## Survey of volume per atom and density across crystals of space group P-6m2 that contain iodine

Calculations with PBE in VASP 6.6.1 give the volume per atom and density of 11 crystals of space group P-6m2 that contain iodine. The table collects the results. The mean atomic mass depends only on the formula. It is therefore not an outcome of the calculations.

```
crystal  volume per atom (Å³)  mean atomic mass (u)  density (g/cm³)
HoTeI                    31.2                139.81            7.451
Cd2I3                    43.7                121.10            4.598
Cd3I2                    52.9                118.21            3.709
HoSiI4                   41.5                116.77            4.675
ScTeI4                   63.3                113.36            2.976
GaAgI3                   38.5                111.66            4.811
NbSe2I                   31.8                 94.44            4.933
B2SbI3                   29.3                 87.35            4.944
Be2TeI                   20.9                 68.13            5.408
MgSI                     27.3                 61.09            3.721
Si4PI                    19.2                 45.04            3.887
```

At the top of the range lies ScTeI4, with a volume per atom of 63.3 Å³. At the bottom lies Si4PI, with 19.2 Å³. On the whole, the mean atomic mass is higher where the volume per atom is larger. This is a tendency, not a law. ScTeI4 is an exception. Its volume per atom is larger than that of HoTeI (63.3 Å³ against 31.2 Å³). Yet its mean atomic mass, 113.36 u, is lower than that of HoTeI, 139.81 u. In volume per atom, HoTeI and NbSe2I are nearly alike, at 31.2 Å³ and 31.8 Å³. In mean atomic mass they differ clearly, at 139.81 u and 94.44 u. We note that PBE usually overestimates volumes slightly. The densities are then slightly too low.